# Computed density of states near the Fermi level, mean nearest-neighbour distance and formation energy of crystals of space group P4/mmm that contain rhodium

We calculated density of states near the Fermi level, mean nearest-neighbour distance and formation energy for 10 crystals of space group P4/mmm that contain rhodium. The runs used PBEsol in GPAW 26.7.0. Results are in the table. Mean atomic mass comes from the chemical formula, not from the calculations.

```
crystal   DOS within 0.2 eV of the Fermi level (states/eV per atom)  mean nearest-neighbour distance (Å)  mean atomic mass (u)  formation energy (eV/atom)
TaRh                                                            0.8                                2.775                141.93                      −0.474
Hf2VRh                                                          1.1                                2.803                127.71                      −0.416
TaNbRh6                                                         0.5                                2.723                111.41                      −0.580
PdRh                                                            1.8                                2.707                104.66                       0.102
Al2PtRh                                                         0.4                                2.612                 87.99                      −0.989
TiAlRh2                                                         0.8                                2.629                 70.17                      −0.924
NbAl5Rh4                                                        0.3                                2.600                 63.95                      −0.911
Al2Rh                                                           0.4                                2.536                 52.29                      −0.670
TiAl2Rh                                                         0.7                                2.744                 51.19                      −0.633
Al4CoRh                                                         0.4                                2.466                 44.96                      −0.541
```

The trend is positive. Crystals whose mean nearest-neighbour distance is larger usually show a higher density of states near the Fermi level. TaRh and PdRh do not fit. With 2.775 Å against 2.707 Å, TaRh has the larger mean nearest-neighbour distance. Its density of states near the Fermi level, 0.8 states/eV per atom, is nonetheless lower than that of PdRh, 1.8 states/eV per atom. Compare also TaNbRh6 with TiAlRh2. The mean nearest-neighbour distance is larger for TaNbRh6 (2.723 Å) than for TiAlRh2 (2.629 Å). The density of states near the Fermi level does not follow. It is lower for TaNbRh6 (0.5 states/eV per atom) than for TiAlRh2 (0.8 states/eV per atom). The mean nearest-neighbour distance ranges from 2.466 Å for Al4CoRh to 2.803 Å for Hf2VRh.